Each of the 9 crystals of space group P4/mmm below was calculated with MACE-MPA-0 in MACE, and the table gives the resulting longitudinal speed of sound and volume per atom.

| crystal | longitudinal speed of sound (km/s) | volume per atom (Å³) |
|---|---|---|
| Al2Fe6C | 6.94 | 11.0 |
| ZrTiN2 | 8.22 | 11.1 |
| HfTiC2 | 7.46 | 11.6 |
| KYSn2O6 | 6.89 | 13.5 |
| Ti2CoCu | 4.96 | 13.9 |
| Nb2CoCu | 5.08 | 14.8 |
| Al4CuPt | 5.19 | 17.1 |
| Cd2SeS | 4.06 | 22.3 |
| CsTlI2 | 1.93 | 44.5 |

Crystals with a larger volume per atom mostly have a lower longitudinal speed of sound, though not in every case. Compare Al4CuPt and Ti2CoCu: the volume per atom is 17.1 Å³ for Al4CuPt and 13.9 Å³ for Ti2CoCu, while the longitudinal speed of sound is 5.19 km/s and 4.96 km/s. So here the larger volume per atom goes with the higher longitudinal speed of sound. The longitudinal speed of sound is highest for ZrTiN2 (8.22 km/s) and lowest for CsTlI2 (1.93 km/s). Split by whether they contain titanium, the crystals give mean longitudinal speeds of sound of 6.88 km/s (the 3 that do) and 5.01 km/s (the rest).